Listed are 15 crystals of two elements with their cohesive energies, as calculated in VASP with Hartree-Fock. The structures used here came from an earlier relaxation with AFQMC. The mean atomic mass was not calculated but followed from the formula.

| crystal | structure | mean atomic mass (u) | cohesive energy (eV/atom) |
|---|---|---|---|
| BP | zinc blende | 20.89 | 3.40 |
| MgS | zinc blende | 28.18 | 2.90 |
| BAs | zinc blende | 42.87 | 2.78 |
| MgS | rock salt | 28.18 | 2.76 |
| SiGe | zinc blende | 50.36 | 2.55 |
| PbF2 | fluorite | 81.73 | 2.50 |
| MgSe | rock salt | 51.64 | 2.38 |
| ZnS | zinc blende | 48.72 | 2.04 |
| MgTe | rock salt | 75.95 | 1.78 |
| CdS | zinc blende | 72.23 | 1.76 |
| PbS | rock salt | 119.63 | 1.70 |
| CdSe | zinc blende | 95.69 | 1.56 |
| PbTe | rock salt | 167.40 | 1.29 |
| PbTe | zinc blende | 167.40 | 1.22 |
| K2O | antifluorite | 31.40 | 1.15 |

On the whole, a higher cohesive energy went with a lower mean atomic mass in this table. PbF2 and K2O did not fit the tendency. PbF2 had the higher cohesive energy, 2.50 eV/atom against 1.15 eV/atom, and still the higher mean atomic mass, 81.73 u against 31.40 u. Going down the group in MgS (rock salt) 2.76 eV/atom, MgSe 2.38 eV/atom, MgTe 1.78 eV/atom, the cohesive energy decreased at every step.